We calculated the density and volume per atom of 15 crystals of space group Cm that contain nitrogen. The method was MACE-MPA-0. The program was MACE. The results are collected in the table below. One column is different from the others. The mean atomic mass comes from the formula, not from the calculations.

| crystal | mean atomic mass (u) | density (g/cm³) | volume per atom (Å³) |
|---|---|---|---|
| AlGa5N6 | 38.3 | 5.520 | 11.522 |
| AlGaInSbN2 | 60.2 | 5.637 | 17.739 |
| Ga6P5N | 48.9 | 4.307 | 18.866 |
| Y2ScGaN4 | 43.6 | 5.536 | 13.067 |
| VCrCN | 32.2 | 6.231 | 8.592 |
| YSc4AlN6 | 31.6 | 4.503 | 11.671 |
| Al4PN3 | 22.6 | 2.914 | 12.886 |
| YAl2Ga4InN8 | 40.5 | 5.329 | 12.633 |
| Al5GaN6 | 24.1 | 3.682 | 10.848 |
| AlGa3AsPN2 | 46.3 | 4.785 | 16.053 |
| AlGaIn2N4 | 47.8 | 5.915 | 13.418 |
| ZrTaNbN3 | 67.9 | 10.028 | 11.235 |
| TaW2N3 | 98.4 | 16.002 | 10.215 |
| AlGa3In2N6 | 45.8 | 5.926 | 12.840 |
| Ga2InN3 | 49.4 | 6.301 | 13.013 |

The mean atomic mass and the density tend to move together. Where the mean atomic mass is higher, the density is usually higher too. A few crystals may not follow this. Be careful with this trend. For Ga6P5N, the mean atomic mass is 48.9 u and the density is 4.307 g/cm³. For VCrCN, the mean atomic mass is 32.2 u and the density is 6.231 g/cm³. Here the higher mean atomic mass comes with a density that is lower. The volume per atom of Ga6P5N is 18.866 Å³. For VCrCN, it is 8.592 Å³. This difference makes Ga6P5N the less dense crystal. It does so even though the atoms of Ga6P5N are heavier. Density is simply mean atomic mass divided by volume per atom. Let us start with the density. TaW2N3 has the highest density in the table, at 16.002 g/cm³. Al4PN3 has the lowest, at 2.914 g/cm³.